Listed here are the lattice parameter a, maximum zone-centre phonon frequency without LO shift and transverse speed of sound of 6 crystals with the zinc-blende structure that contain nitrogen. Each value was computed with PET-OMat-S in UPET.

| crystal | a (Å) | max. phonon at Γ, no LO shift (cm⁻¹) | transverse speed of sound (km/s) |
|---|---|---|---|
| NiN | 4.3167 | 514.75 | 1.745 |
| CoN | 4.2492 | 575.42 | 2.275 |
| InN | 5.0507 | 433.82 | 2.886 |
| FeN | 4.2254 | 607.96 | 3.034 |
| GaN | 4.5479 | 512.82 | 4.233 |
| AlN | 4.4019 | 634.51 | 6.265 |

Of these crystals, AlN has the highest maximum zone-centre phonon frequency without LO shift, at 634.51 cm⁻¹. InN has the lowest maximum zone-centre phonon frequency without LO shift, at 433.82 cm⁻¹. Most pairs of crystals follow one pattern. The one with the higher maximum zone-centre phonon frequency without LO shift has the smaller lattice parameter a. This does not hold for AlN and CoN. AlN has the higher maximum zone-centre phonon frequency without LO shift of the two, 634.51 cm⁻¹ against 575.42 cm⁻¹. Its lattice parameter a of 4.4019 Å is larger than the 4.2492 Å of CoN. Along AlN 634.51 cm⁻¹, GaN 512.82 cm⁻¹, InN 433.82 cm⁻¹, one element is replaced by the next one down its group. The maximum zone-centre phonon frequency without LO shift goes down each time.